On the minimum direct gaps of crystals of three elements

Collected below are the minimum direct gaps of 11 crystals of three elements, obtained from r2SCAN calculations carried out with GPAW. Geometries were taken from an earlier relaxation with LDA. Strictly speaking, the mean atomic mass is not an outcome of the calculations but a consequence of the composition given by the formula.

| crystal | structure | mean atomic mass (u) | minimum direct gap (eV) |
|---|---|---|---|
| BPO4 | P3_121 | 17.63 | 8.4 |
| Li8TiO6 | P6_3cm | 13.29 | 4.8 |
| ScInO3 | P6_3/mmc | 41.55 | 3.2 |
| CaBe2As2 | P-3m1 | 41.59 | 1.7 |
| Al2AsP | Pmn2_1 | 39.96 | 1.7 |
| HfGe5N8 | R-3m | 46.69 | 1.6 |
| InAlN2 | R3m | 42.45 | 1.3 |
| CuSbBr4 | P2/m | 84.15 | 1.1 |
| Si4GeSn5 | Imm2 | 77.85 | 1.0 |
| GaAlSb2 | P3m1 | 85.06 | 0.6 |
| FePb2I6 | Fm-3m | 136.85 | 0.2 |

No crystal in the table exceeds BPO4 in minimum direct gap (8.4 eV), and none falls below FePb2I6 (0.2 eV). Where the minimum direct gap is larger, the mean atomic mass is usually lower. Counter to this trend, the minimum direct gap of BPO4 (8.4 eV) is larger than that of Li8TiO6 (4.8 eV), and yet the mean atomic mass of BPO4 (17.63 u) is higher than that of Li8TiO6 (13.29 u).